# Formation energy, bulk modulus and Young's modulus of crystals that contain gallium

The table contains 8 crystals that contain gallium together with their formation energy, bulk modulus and Young's modulus, which were calculated with SevenNet-0 in SevenNet 0.13.0. No calculation was needed for the mean atomic mass, as it was obtained from the formula of each crystal.

| crystal | mean atomic mass (u) | formation energy (eV/atom) | bulk modulus (GPa) | Young's modulus (GPa) |
|---|---|---|---|---|
| V2MnGa2Ni3 (Pn-3m) | 59.04 | −0.2905 | 164.6 | 24.8 |
| AlGa3Te2Se2S2 (P1) | 71.34 | −0.6394 | 19.0 | 30.4 |
| Zr6Ga2Ag (P-62m) | 88.30 | −0.2428 | 100.7 | 32.2 |
| LiGaSeS (I2_12_12_1) | 46.92 | −0.9674 | 34.7 | 44.0 |
| GaIn2As3 (P3m1) | 87.35 | −0.2514 | 46.3 | 52.2 |
| AlGaN2O8 (C2) | 21.06 | −0.8192 | 36.6 | 55.8 |
| ScGaAu2O4 (P-3m1) | 71.58 | −1.7109 | 144.5 | 102.5 |
| ScAlGa2O6 (R-3) | 30.74 | −2.5390 | 200.7 | 206.8 |

The formation energy ranged from −2.5390 eV/atom for ScAlGa2O6 to −0.2428 eV/atom for Zr6Ga2Ag. I found that a higher formation energy usually went together with a lower Young's modulus. The trend was broken by Zr6Ga2Ag and V2MnGa2Ni3: although the formation energy of Zr6Ga2Ag (−0.2428 eV/atom) was higher than that of V2MnGa2Ni3 (−0.2905 eV/atom), its Young's modulus (32.2 GPa) was higher than that of V2MnGa2Ni3 (24.8 GPa). Another exception was GaIn2As3 compared with AlGa3Te2Se2S2. With −0.2514 eV/atom, GaIn2As3 had the higher formation energy (against −0.6394 eV/atom for AlGa3Te2Se2S2), yet we obtained a higher Young's modulus for GaIn2As3, 52.2 GPa against 30.4 GPa. The mean formation energy was −1.6897 eV/atom for the 3 crystals that contain oxygen and −0.4783 eV/atom for the remaining ones. It should be kept in mind that calculations of this kind cannot tell whether every one of these crystals can be made. Some have only been proposed on paper.